The 10 films that contain gallium in the following table are characterised by their density of states near the Fermi level, mean nearest-neighbour distance, surface energy and band gap, each value being the result of a calculation with PBEsol in VASP 6.6.1.

```
crystal          crystal structure    film  DOS within 0.2 eV of the Fermi level (states/eV per atom)  mean nearest-neighbour distance (Å)  surface energy (J/m²)  band gap (eV)
MgSc2Ga2(100)               P4/mbm   7.2 Å                                                      1.015                                 2.76                    1.6          0.000
ZnGaNi2(110)                P4/mmm   6.1 Å                                                      0.512                                 2.42                    1.5          0.000
GaNi2Sb(100)                Pmn2_1   5.5 Å                                                      0.649                                 2.40                    1.4          0.000
Ga2Cu(001)                  P4/mmm   5.8 Å                                                      0.494                                 2.62                    1.0          0.000
AlGaAu(110)                   P4mm   6.5 Å                                                      0.373                                 2.60                    0.9          0.000
GaNi2Bi(010)                Pmc2_1  12.0 Å                                                      0.425                                 2.43                    0.8          0.000
GaSbP6(11-20)                  R3m  18.2 Å                                                      0.210                                 2.30                    0.4          0.000
AlGaBSb3(11-20)               P3m1   6.2 Å                                                      0.192                                 2.38                    0.4          0.000
GaAlSb2(010)                    Cm   5.5 Å                                                      0.358                                 2.84                    0.3          0.000
GaInSb2(010)                    Cm   5.7 Å                                                      0.391                                 2.91                    0.3          0.000
```

The mean nearest-neighbour distance and the density of states near the Fermi level of these crystals do not appear to be related in any clear way. Among these crystals the mean nearest-neighbour distance is largest for GaInSb2(010), at 2.91 Å, and smallest for GaSbP6(11-20), at 2.30 Å.